**Table of density and mean nearest-neighbour distance for crystals that contain cobalt**

We calculated the density and mean nearest-neighbour distance of 19 crystals that contain cobalt with PET-MAD-S 1.6, using UPET. The results are listed below. The mean atomic mass was obtained from the formula and is not an output of the runs.

```
crystal,density (g/cm³),mean nearest-neighbour distance (Å),mean atomic mass (u)
TaNbCo6 (P-6m2),11.1,2.463,78.43
CoAuSn2 (P3m1),10.5,2.606,123.33
CoCuAgSn (Pmm2),9.7,2.630,87.26
HfCoNiSi2 (I-4m2),8.9,2.360,70.46
Co2NiPbO4 (P2/m),8.6,1.935,55.97
Hf2CoNi2Si4 (Imm2),7.8,2.379,71.74
CoNiB2 (Amm2),7.5,1.924,34.81
CoNiSiGe (Pmc2_1),7.3,2.287,54.59
CoSbS (Pbca),7.0,2.353,70.92
Co2IN (P-4m2),6.8,2.038,64.69
NaCo2AgO4 (C2/m),6.6,2.039,39.09
CoIrRu2Si8 (R3m),6.5,2.383,56.50
CoCuSeO (R3m),6.5,1.989,54.36
Al3CoNiCu (Amm2),6.1,2.469,43.69
Al2CoNi (Pmm2),5.9,2.427,42.90
Zr6Al16Co7 (Fm-3m),5.4,2.529,47.99
NbCoO4 (C2/m),5.1,1.851,35.97
CoNi2Si6 (Immm),5.0,2.301,38.31
CoNi3Si8 (Cmmm),5.0,2.300,38.31
```

The 3 crystals that contain aluminium have a mean density of 5.8 g/cm³, the others a mean of 7.5 g/cm³. Crystals with a higher density mostly have a higher mean atomic mass as well.

CoNiB2 and Zr6Al16Co7 go against this tendency. CoNiB2 has the higher density (7.5 g/cm³ against 5.4 g/cm³), yet its mean atomic mass is lower: 34.81 u against 47.99 u. Zr6Al16Co7 is less dense than CoNiB2 even though its atoms are heavier. The reason is the room its atoms take up, with a volume per atom of 14.8 Å³ against 7.7 Å³. Co2NiPbO4 is another exception: it has the higher density (8.6 g/cm³ against 7.0 g/cm³ for CoSbS), yet its mean atomic mass is lower (55.97 u against 70.92 u). The volume per atom is 16.8 Å³ for CoSbS and 10.8 Å³ for Co2NiPbO4. This difference more than makes up for the heavier atoms of CoSbS, which is why CoSbS has the lower density.